Maximum atomic spin moment, mean nearest-neighbour distance and band gap of crystals of space group R-3m

For 8 crystals of space group R-3m, we calculated the maximum atomic spin moment, mean nearest-neighbour distance and band gap with r2SCAN+rVV10 as implemented in VASP. The calculations do not provide the mean atomic mass. It is obtained from the formula of each crystal.

| crystal | max. spin moment of an atom (μB) | mean nearest-neighbour distance (Å) | band gap (eV) | mean atomic mass (u) |
|---|---|---|---|---|
| Li3VNi3O8 | 1.15 | 1.9396 | 0.000 | 25.1 |
| Li3Ni3RuO8 | 1.20 | 1.9590 | 0.000 | 28.4 |
| TaVO4 | 1.91 | 2.0639 | 1.301 | 49.3 |
| CoCl2 | 2.62 | 2.4257 | 1.490 | 43.3 |
| FeCl2 | 3.61 | 2.4501 | 0.000 | 42.2 |
| Ni3Pd | 0.83 | 2.4679 | 0.000 | 70.6 |
| FeNi3 | 2.84 | 2.4730 | 0.000 | 58.0 |
| Y2Al3Fe | 2.78 | 2.8551 | 0.000 | 52.4 |

- Of all crystals listed, Y2Al3Fe has the largest mean nearest-neighbour distance (2.8551 Å), while Li3VNi3O8 has the smallest mean nearest-neighbour distance (1.9396 Å).
- The mean atomic mass mostly increases with the mean nearest-neighbour distance, so a larger mean nearest-neighbour distance usually means a higher mean atomic mass.
- FeCl2 and TaVO4 run against this tendency. FeCl2 has the larger mean nearest-neighbour distance of the two (2.4501 Å against 2.0639 Å), yet its mean atomic mass is lower (42.2 u against 49.3 u).
- A similar mean nearest-neighbour distance does not guarantee a similar mean atomic mass. FeCl2 and Ni3Pd have a mean nearest-neighbour distance of 2.4501 Å and 2.4679 Å but a mean atomic mass of 42.2 u and 70.6 u.